**Basal-plane Drude plasma energy and formation energy in a set of crystals of space group P4/mmm**

Here are 14 crystals of space group P4/mmm. The columns show basal-plane Drude plasma energy and formation energy. These are calculated values. The method is r2SCAN, and the program is the unnamed code. One column is not computed: the mean atomic mass. It is taken from the formula.

```
crystal   basal-plane Drude plasma energy (eV)  formation energy (eV/atom)  mean atomic mass (u)
CuIr                                      8.23                        0.27                 127.9
NiAuSn4                                   6.66                       -0.06                 121.8
Zr2Hf2O                                   4.70                       -1.14                 111.1
TaNb2Mo3                                  8.03                       -0.16                 109.1
NbMo                                      7.65                       -0.07                  94.4
Pd2SiGe                                   6.77                       -0.22                  78.4
Ti2AlRu3                                  5.04                       -0.85                  71.0
NiCu3                                     6.61                        0.03                  62.3
NbV3                                      7.40                        0.06                  61.4
Y2Sc2O                                    3.14                       -1.24                  56.7
MgZn2Cu                                   7.98                       -0.07                  54.7
NiPdSi4                                   5.24                       -0.23                  46.2
Al3NiCu2                                  6.46                       -0.38                  44.5
ZrTiC2                                    3.28                       -0.95                  40.8
```

Among these crystals, CuIr has the highest basal-plane Drude plasma energy. Y2Sc2O has the lowest one. The formation energy tends to follow the basal-plane Drude plasma energy. Crystals whose basal-plane Drude plasma energy is higher mostly have a formation energy that is higher. TaNb2Mo3 and NiCu3 break this trend. TaNb2Mo3 has the higher basal-plane Drude plasma energy of the two, 8.03 eV against 6.61 eV. Yet its formation energy is lower: -0.16 eV/atom against 0.03 eV/atom. The mean basal-plane Drude plasma energy is 7.69 eV for the 3 crystals that contain niobium. It is 5.83 eV for the remaining ones.